Calculated change in volume per atom and distance to the site's neighbours of point defects in crystals that contain arsenic

Listed below are 10 point defects in crystals that contain arsenic with their change in volume per atom and distance to the site's neighbours, as obtained from GFN1-xTB calculations in tblite 0.8.0.

| crystal | crystal structure | defect | change in volume (%) | mean distance to neighbours (Å) |
|---|---|---|---|---|
| Ga2AsP | R3m | 14.3% Te | 3.763 | 2.7379 |
| GaAl3As4 | R3m | Pb-doped, cell of 32 atoms | 2.932 | 2.7745 |
| In4As3P | Amm2 | 12.5% Pb | 2.756 | 2.7099 |
| Al2AsP | Cm | 11.1% Te, −3.6% biaxial strain in the (11-20) plane | 2.490 | 2.6093 |
| Ga3InAs2P2 | R3m | Se-doped, cell of 32 atoms | 2.111 | 2.5936 |
| In5AsP4 | I-4m2 | 20% Cd | 1.482 | 2.6780 |
| GaIn4AsP4 | R3m | Se-doped, cell of 30 atoms | 1.395 | 2.6733 |
| AlGa3AsP3 | Amm2 | In-doped, cell of 32 atoms | 0.875 | 2.6281 |
| GaAs | zinc blende | 3.7% Ge | 0.695 | 2.5563 |
| Al3Ga2InAs6 | P3m1 | 16.7% C | -8.467 | 2.2128 |

Of all entries, Ga2AsP with 14.3% Te has the largest change in volume per atom, 3.763 %, and Al3Ga2InAs6 with 16.7% C the smallest change in volume per atom, -8.467 %. Where the change in volume per atom is larger, the distance to the site's neighbours is mostly larger as well. An exception is Al2AsP with 11.1% Te: its change in volume per atom is larger than that of In5AsP4 with 20% Cd (2.490 % against 1.482 %), but its distance to the site's neighbours is smaller (2.6093 Å against 2.6780 Å).